Films with (10-10) faces: mean nearest-neighbour distance and surface energy

The table below lists 14 films with (10-10) faces with their mean nearest-neighbour distance and surface energy. All values were calculated with Stillinger-Weber in LAMMPS 22 Jul 2025.

| crystal | crystal structure | film | mean nearest-neighbour distance (Å) | surface energy (J/m²) |
|---|---|---|---|---|
| GaN(10-10) | wurtzite | 5.5 Å | 1.954 | 2.09 |
| ZnS(10-10) | wurtzite | 6.6 Å | 2.339 | 1.03 |
| Zn2SeS(10-10) | P6_3mc | 10.3 Å | 2.381 | 0.90 |
| Zn3Se2S(10-10) | P6_3mc | 10.3 Å | 2.403 | 0.87 |
| ZnSe(10-10) | P6_3mc | 10.3 Å | 2.454 | 0.82 |
| Zn2CdHg3Se3S3(10-10) | P31m | 6.2 Å | 2.455 | 0.78 |
| Zn3Cd3TeSe3S2(10-10) | P31m | 12.6 Å | 2.464 | 0.86 |
| CdS(10-10) | P6_3mc | 10.9 Å | 2.526 | 0.80 |
| HgS(10-10) | wurtzite | 14.4 Å | 2.536 | 0.57 |
| Cd6TeSe2S3(10-10) | P31m | 6.5 Å | 2.563 | 0.80 |
| CdSe(10-10) | wurtzite | 15.2 Å | 2.619 | 0.68 |
| HgSe(10-10) | wurtzite | 15.1 Å | 2.634 | 0.46 |
| ZnTe(10-10) | wurtzite | 11.3 Å | 2.642 | 0.62 |
| CdTe(10-10) | wurtzite | 16.2 Å | 2.817 | 0.48 |

The surface energy ranges from 0.46 J/m² for HgSe(10-10) up to 2.09 J/m² for GaN(10-10). If you compare pairs of crystals, the one with the larger mean nearest-neighbour distance mostly has the lower surface energy. Compare CdSe(10-10) with HgS(10-10): CdSe(10-10) has a larger mean nearest-neighbour distance (2.619 Å versus 2.536 Å), and still its surface energy of 0.68 J/m² is higher than the 0.57 J/m² of HgS(10-10).